Here we collect maximum shift of a host atom and outward shift of the neighbours of 13 indium vacancies, each value calculated with PBEsol using VASP.

```
crystal      crystal structure                                                                 defect  max. shift of a host atom (Å)  mean outward shift of neighbours (Å)
InAlN2                   I-42d                                           In vacancy, cell of 31 atoms                           0.35                                   0.3
AlGaIn6N8                 P3m1                             In vacancy (site 2 of 2), cell of 31 atoms                           0.28                                   0.2
ScGaIn2O6                   R3                             In vacancy (site 1 of 2), cell of 39 atoms                           0.38                                   0.2
InBO3                     R-3c                                           In vacancy, cell of 39 atoms                           0.14                                   0.1
In2Ag9Au                P4/mmm                                           In vacancy, cell of 23 atoms                           0.07                                   0.0
AlInPt                   I-4m2  In vacancy, +3.6% biaxial strain in the (001) plane, cell of 23 atoms                           0.16                                  -0.1
In3Ni2                   P-3m1                            In vacancy (11-fold site), cell of 29 atoms                           0.32                                  -0.1
Ga2In4As3P3                 Cm                             In vacancy (site 1 of 4), cell of 23 atoms                           0.61                                  -0.2
AlInAs2                  P-4m2                                           In vacancy, cell of 31 atoms                           0.39                                  -0.3
In6SbAs5                  P3m1                             In vacancy (site 1 of 6), cell of 35 atoms                           0.47                                  -0.4
AlGa2In3As6               P3m1                             In vacancy (site 3 of 3), cell of 35 atoms                           0.47                                  -0.4
In4Sb3P                  P-43m                                           In vacancy, cell of 31 atoms                           0.53                                  -0.4
InAlSb2                   P3m1                             In vacancy (site 1 of 3), cell of 35 atoms                           0.53                                  -0.5
```

We see a general tendency for a larger maximum shift of a host atom to go with a smaller outward shift of the neighbours. Compare the In vacancy in InAlN2 with the In vacancy in In2Ag9Au: the maximum shift of a host atom of the In vacancy in InAlN2 is larger (0.35 Å against 0.07 Å), and still its outward shift of the neighbours is larger, at 0.3 Å against 0.0 Å. For the 3 entries that contain antimony, the mean outward shift of the neighbours comes to -0.4 Å. The other entries give 0.0 Å.